# A table of distance to the site's neighbours and change in volume per atom for point defects in crystals that contain chromium

Here we look at 7 point defects in crystals that contain chromium. For each one, the table gives the distance to the site's neighbours and change in volume per atom as calculated with SevenNet-l3i5 using SevenNet.

| crystal | crystal structure | defect | mean distance to neighbours (Å) | change in volume (%) |
|---|---|---|---|---|
| Nb3CrMoN5 | P3m1 | 20% S | 2.4454 | 6.36 |
| TiCr2 | cubic Laves | Nb-doped, cell of 24 atoms | 2.8935 | 0.75 |
| CrIr3 | Cu3Au type | Mo-doped, cell of 32 atoms | 2.7441 | 0.79 |
| Cr2CdSe4 | spinel | 25% Ti | 2.6090 | 1.77 |
| CrAlMo | I4mm | 11.1% Si | 2.7971 | -0.77 |
| CrS2 | Pa-3 | 6.25% Cl | 2.5383 | 1.24 |
| Cr | bcc | 6.25% Ti | 2.5194 | 1.85 |

One trend stands out: when the distance to the site's neighbours is larger, the change in volume per atom is in most cases smaller. Not every pair follows it. Compare Nb-doped TiCr2 and CrAlMo with 11.1% Si: the distance to the site's neighbours of Nb-doped TiCr2 is 2.8935 Å, that of CrAlMo with 11.1% Si is 2.7971 Å, but for the change in volume per atom we find 0.75 % for Nb-doped TiCr2 and -0.77 % for CrAlMo with 11.1% Si, so the change in volume per atom of Nb-doped TiCr2 is larger. Among these crystals, Nb-doped TiCr2 has the largest distance to the site's neighbours (2.8935 Å). The smallest value, 2.4454 Å, is found for Nb3CrMoN5 with 20% S.